Computed volume per atom, formation energy and maximum atomic spin moment of crystals that contain nickel

Below are 8 crystals that contain nickel. For each, the volume per atom, formation energy and maximum atomic spin moment were calculated with PBE, using VASP.

| crystal | structure | volume per atom (Å³) | formation energy (eV/atom) | max. spin moment of an atom (μB) |
|---|---|---|---|---|
| V4Ni2C | Fd-3m | 11.6 | -0.319 | 0.0 |
| NiIr3 | Cu3Au type | 13.8 | 0.091 | 0.7 |
| Co3NiSb6As6 | R-3 | 20.8 | -0.200 | 0.0 |
| La2Ga5Ni5 | Amm2 | 16.9 | -0.472 | 0.0 |
| CoNi2Cu | P4mm | 11.1 | 0.050 | 1.7 |
| Ba3Ga4Ni4 | I-43m | 21.4 | -0.322 | 0.0 |
| Zr5NiSb9 | P4/n | 23.3 | -0.567 | 0.0 |
| In3TlNi6 | P6_3/mmc | 15.7 | -0.075 | 0.0 |

Among these crystals, the volume per atom of Zr5NiSb9 is largest, namely 23.3 Å³. That of CoNi2Cu is smallest, namely 11.1 Å³. On the whole, the formation energy is lower where the volume per atom is larger. This is a tendency, not a law. In3TlNi6 is an exception. Its volume per atom is larger than that of V4Ni2C (15.7 Å³ against 11.6 Å³). Yet its formation energy, -0.075 eV/atom, is higher than that of V4Ni2C, -0.319 eV/atom. PBE usually gives volumes slightly larger than measured. Densities are therefore slightly too low.